# Computed work function, mean nearest-neighbour distance and surface energy of films with (110) faces

Each row of the table is one of 15 films with (110) faces. The columns hold work function, mean nearest-neighbour distance and surface energy, and these were computed in GPAW with PBEsol.

| crystal | crystal structure | film | work function (eV) | mean nearest-neighbour distance (Å) | surface energy (J/m²) |
|---|---|---|---|---|---|
| FeCoB(110) | Fmmm | 7.1 Å | 4.6 | 2.0297 | 2.99 |
| TaNbC2(110) | P4/mmm | 6.7 Å | 3.6 | 2.1484 | 1.78 |
| VNiSi(110) | half-Heusler | 9.6 Å | 4.8 | 2.3044 | 2.18 |
| FeCo(110) | CsCl type | 7.9 Å | 5.0 | 2.3896 | 2.66 |
| NbP(110) | I4_1md | 8.2 Å | 4.0 | 2.4606 | 2.50 |
| Ga4Pt(110) | Ccce | 10.1 Å | 4.2 | 2.5008 | 0.81 |
| Ga2Cu(110) | antifluorite | 6.1 Å | 4.5 | 2.5041 | 1.07 |
| Ga2Pt(110) | antifluorite | 10.5 Å | 4.6 | 2.5428 | 1.17 |
| SrSi2(110) | I4_1/amd | 10.9 Å | 3.4 | 2.5945 | 0.80 |
| CdS(110) | rock salt | 9.5 Å | 5.0 | 2.6147 | 0.75 |
| MgCuSn(110) | half-Heusler | 8.7 Å | 4.3 | 2.6233 | 1.04 |
| ScInCu2(110) | Heusler | 8.9 Å | 4.1 | 2.7015 | 1.52 |
| Al(110) | fcc | 5.7 Å | 4.2 | 2.8006 | 1.04 |
| Li(110) | fcc | 10.7 Å | 3.0 | 3.0273 | 0.55 |
| Cs(110) | fcc | 8.1 Å | 2.0 | 5.3649 | 0.08 |

Sorting the rows by surface energy reveals a pattern. Crystals whose surface energy is higher tend to have a mean nearest-neighbour distance that is smaller, though not in every case. The tendency does not hold everywhere. Take ScInCu2(110) and Ga4Pt(110). The surface energy of ScInCu2(110) is 1.52 J/m² and that of Ga4Pt(110) is 0.81 J/m², so ScInCu2(110) has the higher surface energy. Even so, the mean nearest-neighbour distance of ScInCu2(110) is larger than that of Ga4Pt(110), 2.7015 Å compared with 2.5008 Å. Of all the crystals here, Cs(110) has the largest mean nearest-neighbour distance, with 5.3649 Å. The smallest mean nearest-neighbour distance is found for FeCoB(110), with 2.0297 Å.